Calculations with vdW-DF-C09 in SIESTA give the Fermi velocity and mean nearest-neighbour distance of 13 crystals that contain molybdenum. The table collects the results. Unlike the other columns, the mean atomic mass requires no calculation. The formula determines it.

| crystal | structure | mean Fermi velocity (×10⁵ m/s) | mean nearest-neighbour distance (Å) | mean atomic mass (u) |
|---|---|---|---|---|
| PtRh2Mo | Pmm2 | 3.505 | 2.679 | 124 |
| WMo | CsCl type | 6.444 | 2.729 | 140 |
| MoC | WC type | 5.641 | 2.188 | 54 |
| CoMo3 | P4/mmm | 3.371 | 2.650 | 87 |
| MoB | Cmcm | 5.821 | 2.084 | 53 |
| MoS2 | R-3m | 3.830 | 2.425 | 53 |
| TiMoN2 | P-6m2 | 2.088 | 2.144 | 43 |
| AlMoN2 | P-3m1 | 6.466 | 2.064 | 38 |
| MoP | WC type | 6.293 | 2.451 | 63 |
| Al2Mo | I4/mmm | 3.018 | 2.685 | 50 |
| VMoC | P3m1 | 4.692 | 2.048 | 53 |
| MoCl | R-3m | 2.335 | 2.465 | 66 |
| MoC | zinc blende | 3.805 | 2.021 | 54 |

No clear connection between the Fermi velocity and the mean nearest-neighbour distance can be seen here. Among these crystals, the Fermi velocity of AlMoN2 is highest, namely 6.466 ×10⁵ m/s. That of TiMoN2 is lowest, namely 2.088 ×10⁵ m/s.